Calculated density, volume per atom and density of states near the Fermi level of crystals of space group P6_322

We look at 7 crystals of space group P6_322. The table gives their density, volume per atom and density of states near the Fermi level. The values were calculated in the unnamed code with r2SCAN.

```json
[
  {"crystal": "Mg3N", "density (g/cm³)": 2.24, "volume per atom (Å³)": 16.099, "DOS within 0.2 eV of the Fermi level (states/eV per atom)": 0.4},
  {"crystal": "Mo3N", "density (g/cm³)": 9.54, "volume per atom (Å³)": 13.128, "DOS within 0.2 eV of the Fermi level (states/eV per atom)": 0.6},
  {"crystal": "V3N", "density (g/cm³)": 6.10, "volume per atom (Å³)": 11.359, "DOS within 0.2 eV of the Fermi level (states/eV per atom)": 1.1},
  {"crystal": "ReO3", "density (g/cm³)": 8.61, "volume per atom (Å³)": 11.295, "DOS within 0.2 eV of the Fermi level (states/eV per atom)": 0.2},
  {"crystal": "RuO3", "density (g/cm³)": 5.91, "volume per atom (Å³)": 10.475, "DOS within 0.2 eV of the Fermi level (states/eV per atom)": 0.4},
  {"crystal": "Ni3N", "density (g/cm³)": 8.22, "volume per atom (Å³)": 9.598, "DOS within 0.2 eV of the Fermi level (states/eV per atom)": 0.5},
  {"crystal": "Ni3C", "density (g/cm³)": 8.18, "volume per atom (Å³)": 9.551, "DOS within 0.2 eV of the Fermi level (states/eV per atom)": 0.6}
]
```

- Of all the crystals, Mg3N has the largest volume per atom. It is 16.099 Å³. At the other end stands Ni3C, with 9.551 Å³.
- The density and the volume per atom show no clear relation in this table.
- We use one rule. Divide the mean atomic mass in u by the volume per atom in Å³. Then multiply by 1.6605. The result is the density in g/cm³.
- On average, the volume per atom is 12.546 Å³ for the crystals that contain nitrogen, of which there are 4. It is 10.440 Å³ for the rest.